Results for crystals of space group Pnma, volume per atom and net spin moment per atom outside the frozen 4f shells

Calculated here with PBE in VASP: volume per atom and net spin moment per atom outside the frozen 4f shells of 10 crystals of space group Pnma, one row per crystal. Unlike the other columns, the mean atomic mass was not obtained from the calculations. It follows from the formula.

```
crystal    volume per atom (Å³)  mean atomic mass (u)  net moment per atom, without frozen 4f (μB)
Tb3NiSi2                  22.05                  98.6                                          0.0
NdNiB2                    12.69                  56.1                                          0.0
TbGaNi                    18.09                  95.8                                          0.0
SmMnS2Br                  22.49                  69.9                                          0.0
TbYVC2                    16.70                  64.6                                          0.0
HoCo2Ge                   15.61                  88.9                                          0.3
Tm3Zn2Fe2                 19.60                 107.0                                          0.4
ErMnCu4Sn                 15.95                  85.0                                          0.5
HoTlFe                    21.56                 141.7                                          0.6
DyMn3P3                   15.97                  60.0                                          0.8
```

Across these crystals, mean atomic mass and net spin moment per atom outside the frozen 4f shells do not follow each other in any evident way. Those that contain terbium, 3 in number, average a net spin moment per atom outside the frozen 4f shells of 0.0 μB. For the other crystals the mean is 0.4 μB.